### Maximum shift of a host atom, defect formation energy and outward shift of the neighbours for a set of point defects in crystals that contain aluminium

Table contents: maximum shift of a host atom, defect formation energy and outward shift of the neighbours of 8 point defects in crystals that contain aluminium, from PET-OMat-S calculations performed with UPET.

```
crystal      crystal structure                                             defect  max. shift of a host atom (Å)  defect formation energy (eV)  mean outward shift of neighbours (Å)
ScAlTeC                    R3m                       Al vacancy, cell of 27 atoms                            0.5                          3.12                                  0.53
Al3Ga4Sb7                  R3m  Sb-on-Ga antisite (site 4 of 4), cell of 42 atoms                            0.3                          1.57                                  0.26
AlCoAg                    I4mm                       Ag vacancy, cell of 26 atoms                            0.2                          1.13                                 -0.03
AlAg3               Cu3Au type                       Al vacancy, cell of 31 atoms                            0.0                          0.75                                 -0.01
Al                    P6_3/mmc         Al vacancy (site 2 of 2), cell of 35 atoms                            0.0                          0.55                                 -0.03
Al4CuRh                   I422                Al-on-Cu antisite, cell of 24 atoms                            0.2                          0.53                                  0.09
AlCo                      R-3m                Co-on-Al antisite, cell of 32 atoms                            0.1                          0.03                                 -0.05
Al2In3As2P3                R3m  Al-on-In antisite (site 1 of 3), cell of 30 atoms                            0.2                         -0.70                                 -0.15
```

Among the listed crystals, defect formation energy is highest for the Al vacancy in ScAlTeC (3.12 eV) and lowest for the Al-on-In antisite in Al2In3As2P3 (-0.70 eV). Crystals with a larger outward shift of the neighbours tend to have a higher defect formation energy. Compared with the Ag vacancy in AlCoAg, the Al-on-Cu antisite in Al4CuRh has a larger outward shift of the neighbours (0.09 Å against -0.03 Å), while its defect formation energy is lower (0.53 eV against 1.13 eV).

Defects are treated in the neutral charge state. Formation energies are given relative to the pure elements as reservoirs.